This data set contains 8 crystals of space group P3m1 that contain nitrogen. For each, tblite 0.8.0 with GFN1-xTB provides the calculated bulk modulus, transverse speed of sound and shear modulus.

| crystal | bulk modulus (GPa) | transverse speed of sound (km/s) | shear modulus (GPa) |
|---|---|---|---|
| Ga6As5N | 60.9 | 2.29 | 26.62 |
| Al2Ga4As5N | 64.6 | 2.31 | 25.00 |
| AlIn3P3N | 68.3 | 2.34 | 23.71 |
| Ga3InAsN3 | 78.4 | 2.34 | 30.72 |
| Al2Ga6As7N | 62.0 | 2.40 | 27.51 |
| B3P2N | 214.1 | 6.88 | 141.79 |
| B8P7N | 177.3 | 7.05 | 147.26 |
| B2PN | 217.8 | 7.52 | 174.26 |

A higher transverse speed of sound generally goes with a higher shear modulus in this table. AlIn3P3N breaks the pattern relative to Ga6As5N. Its transverse speed of sound is higher (2.34 km/s against 2.29 km/s), while its shear modulus is lower (23.71 GPa against 26.62 GPa). B2PN has the highest transverse speed of sound in the table, at 7.52 km/s, and Ga6As5N has the lowest, at 2.29 km/s.